**Tabulated mean nearest-neighbour distance and work function of films that contain silver**

Listed below are 10 films that contain silver together with their mean nearest-neighbour distance and work function. These values were obtained from PBE calculations in VASP.

```
crystal          crystal structure                     film  mean nearest-neighbour distance (Å)  work function (eV)
Cu2AgSn(100)                  Ama2                    6.7 Å                                2.685                4.46
Al3Ag2(001)                      –  10 Å, Al at the surface                                2.677                4.15
CaAg(010)                     Cmcm                   22.8 Å                                3.031                2.70
Al2NiCu2Ag(110)               P4mm                    4.3 Å                                2.501                4.63
In3NiAg(11-20)                P3m1                    7.0 Å                                2.719                4.17
In3Ag2(0001)                     –  14 Å, Ag at the surface                                3.031                4.19
AlAgRhRu(110)                F-43m                    4.4 Å                                2.594                4.68
LiAg(001)                        –   9 Å, Ag at the surface                                2.777                3.31
InAg(100)                     C2/m                    9.6 Å                                2.977                4.05
CoAg(11-20)                WC type                    5.4 Å                                2.459                4.26
```

The data indicate that mean nearest-neighbour distance and work function tend to move in opposite directions. A larger mean nearest-neighbour distance is mostly accompanied by a smaller work function. The tendency is not followed by In3Ag2(0001) and LiAg(001). Here In3Ag2(0001) has the larger mean nearest-neighbour distance, 3.031 Å compared with 2.777 Å, while its work function of 4.19 eV is larger than the value of 3.31 eV for LiAg(001).